Films with (110) faces that contain selenium: surface energy and mean nearest-neighbour distance

For 9 films with (110) faces that contain selenium we calculated the surface energy and mean nearest-neighbour distance with PET-MAD-S 1.6 in UPET. The values are set out in the following table.

```
crystal          crystal structure    film  surface energy (J/m²)  mean nearest-neighbour distance (Å)
HfTiSe4(110)              I4_1/amd  12.5 Å                  0.287                                2.441
AlAgSe2(110)                 I-42d   4.3 Å                  0.366                                2.390
Sn4PbTe4Se(110)               I4mm  12.8 Å                  0.131                                2.918
GeSe2(110)                   I-42d  10.7 Å                  0.484                                2.307
ZrSnSe4(110)                  Imma   8.2 Å                  0.380                                2.581
ZnSe2(110)                    Pa-3   6.7 Å                  0.448                                2.430
Sn4PbSe5(110)               I4/mmm   9.0 Å                  0.300                                2.928
CdSn4Se5(110)                 I4/m  13.2 Å                  0.199                                2.727
SnPb4Se5(110)               I4/mmm   6.1 Å                  0.149                                2.767
```

The mean nearest-neighbour distance ranges from 2.307 Å for GeSe2(110) to 2.928 Å for Sn4PbSe5(110). Crystals whose mean nearest-neighbour distance is larger mostly show a lower surface energy. This does not hold for every pair. Sn4PbSe5(110) has the larger mean nearest-neighbour distance (2.928 Å against 2.727 Å for CdSn4Se5(110)), yet its surface energy is higher: 0.300 J/m² against 0.199 J/m². Sn4PbTe4Se(110) and Sn4PbSe5(110) have nearly the same mean nearest-neighbour distance (2.918 Å and 2.928 Å) but clearly different surface energies (0.131 J/m² and 0.300 J/m²).